I used the unnamed code with r2SCAN to calculate the formation energy, mean nearest-neighbour distance and density of 10 crystals of space group R-3m, and the table lists the results. The mean atomic mass follows directly from the formula and does not depend on the calculations.

| crystal | formation energy (eV/atom) | mean atomic mass (u) | mean nearest-neighbour distance (Å) | density (g/cm³) |
|---|---|---|---|---|
| Sc2Al3Ga | −0.5678 | 40.10 | 2.8065 | 3.8 |
| Mg3ZnO4 | −2.6117 | 25.29 | 2.1037 | 4.5 |
| Sn6As3P | 0.2805 | 96.80 | 2.8529 | 5.3 |
| MgPd4O8 | −0.7412 | 44.46 | 2.0374 | 5.9 |
| LaOF | −4.1603 | 57.97 | 2.4658 | 6.0 |
| CaHfH6 | −0.3501 | 28.08 | 1.9861 | 6.2 |
| Al3In2N5 | −0.6889 | 38.06 | 2.1139 | 6.3 |
| Sn2Pb3S5 | −0.5766 | 101.93 | 2.9464 | 6.6 |
| Zn4CdTe4Se | −0.2943 | 96.33 | 2.8280 | 6.8 |
| Hg2AsBr | −0.1160 | 139.00 | 2.8716 | 9.0 |

The mean nearest-neighbour distance is largest for Sn2Pb3S5 and smallest for CaHfH6, with values of 2.9464 Å and 1.9861 Å. As a tendency, the mean nearest-neighbour distance and the mean atomic mass rise together: the crystals whose mean nearest-neighbour distance is larger are mostly those whose mean atomic mass is higher. The tendency does not hold for Al3In2N5 and MgPd4O8. The mean nearest-neighbour distance is 2.1139 Å for Al3In2N5 and 2.0374 Å for MgPd4O8, so it is larger for Al3In2N5, whereas the mean atomic mass of Al3In2N5 (38.06 u) is lower than that of MgPd4O8 (44.46 u). A similar mean nearest-neighbour distance need not mean a similar mean atomic mass. Sc2Al3Ga and Zn4CdTe4Se have mean nearest-neighbour distances of 2.8065 Å and 2.8280 Å, but mean atomic masses of 40.10 u and 96.33 u.